The mean nearest-neighbour distance and band gap of sheets that contain gallium

Calculations with PBEsol in GPAW 26.7.0 give the mean nearest-neighbour distance and band gap of the 6 sheets that contain gallium collected in the table.

| crystal | mean nearest-neighbour distance (Å) | band gap (eV) |
|---|---|---|
| Ga5InSe4S2 | 2.43 | 1.96 |
| ScGa2Sb3Te9 | 2.85 | 0.00 |
| Na2AlGaTe2Se2 | 2.61 | 0.00 |
| GaIn5Te2Se3S | 2.57 | 1.72 |
| Ga3InS4 | 2.37 | 2.24 |
| Ga2BiSbTe3Se3 | 2.61 | 0.73 |

By and large, the band gap falls as the mean nearest-neighbour distance rises in this table, so that a larger mean nearest-neighbour distance usually means a smaller band gap.